**Ionisation energy and band gap of films with (110) faces**

Listed below are 9 films with (110) faces together with their ionisation energy and band gap. The values come from HSE06@PBE calculations performed in GPAW. All calculations start from structures relaxed with PBE.

```
crystal        crystal structure              film  ionisation energy (eV)  band gap (eV)
AgInTe2(110)               I-42d             7.0 Å                   5.736          1.707
AlSb(110)            zinc blende             4.4 Å                   5.485          2.014
CdSe(110)            zinc blende             8.8 Å                   6.288          2.062
CdS(110)             zinc blende            10.5 Å                   6.637          2.373
SiC(110)             zinc blende  12.3 Å, H-capped                   5.666          2.755
Cs2PbCl6(110)              Fm-3m             3.8 Å                   8.165          2.910
GeSiC2(110)                I-42d   6.4 Å, H-capped                   5.486          3.510
CaHF(110)           half-Heusler             9.7 Å                   5.651          4.866
NaCl(110)              rock salt            12.1 Å                   7.325          5.592
```

In this set of crystals, the ionisation energy shows no clear dependence on the band gap. The ionisation energy is highest for Cs2PbCl6(110) and lowest for AlSb(110), with values of 8.165 eV and 5.485 eV respectively.